The following table gives lattice parameter a and minimum optical phonon frequency for 7 crystals of space group P-4m2 that contain selenium, as calculated by SIESTA at the PBE level.

| crystal | a (Å) | min. optical phonon at Γ (cm⁻¹) |
|---|---|---|
| Zn2SeS | 3.9780 | 66.9 |
| Mg2SeS | 4.1668 | 104.4 |
| MgZnSe2 | 4.1810 | 79.3 |
| Zn2TeSe | 4.2191 | 66.4 |
| Cd2SeS | 4.2954 | 44.4 |
| Hg2SeS | 4.3392 | 17.4 |
| Mg4Te3Se | 4.5482 | 47.5 |

In most cases, the larger the lattice parameter a, the lower the minimum optical phonon frequency. The tendency does not hold for Mg2SeS compared with Zn2SeS. Although Mg2SeS has the larger lattice parameter a (4.1668 Å, against 3.9780 Å for Zn2SeS), its minimum optical phonon frequency of 104.4 cm⁻¹ is higher than the 66.9 cm⁻¹ of Zn2SeS. The series Zn2SeS 3.9780 Å, Cd2SeS 4.2954 Å, Hg2SeS 4.3392 Å differs in a single element, taken from successive rows of one group. Lattice parameter a increases throughout. Mean lattice parameter a: 4.1260 Å for the 3 crystals that contain zinc, 4.3374 Å for the rest.